# Minimum direct gaps for a set of crystals of three elements

We calculated the minimum direct gaps for 7 crystals of three elements and collected the results in the table below. The method was LDA+U, and the program was SIESTA 5.4.2. Before these calculations, the crystal structures had been relaxed with PBE. The mean atomic mass depended only on the formula, so it was not part of the calculated results.

| crystal | minimum direct gap (eV) | mean atomic mass (u) |
|---|---|---|
| Si2N2O (Cmc2_1) | 5.243 | 20 |
| TiZnO3 (Pna2_1) | 3.277 | 32 |
| Si2SnO6 (C2) | 3.238 | 30 |
| PbTiO3 (P4/mbm) | 1.998 | 61 |
| PbTiO3 (I4/mcm) | 1.944 | 61 |
| NbAsO4 (Cmcm) | 1.348 | 39 |
| InCuO2 (R-3m) | 1.027 | 53 |

As a rule, a higher mean atomic mass went along with a smaller minimum direct gap in this table. The rule was a tendency, and it had exceptions. The trend did not hold for every pair. PbTiO3 (P4/mbm) had the higher mean atomic mass (61 u against 39 u), yet its minimum direct gap (1.998 eV) was larger than that of NbAsO4 (1.348 eV). Of all the crystals, Si2N2O had the largest minimum direct gap (5.243 eV), while InCuO2 had the smallest (1.027 eV).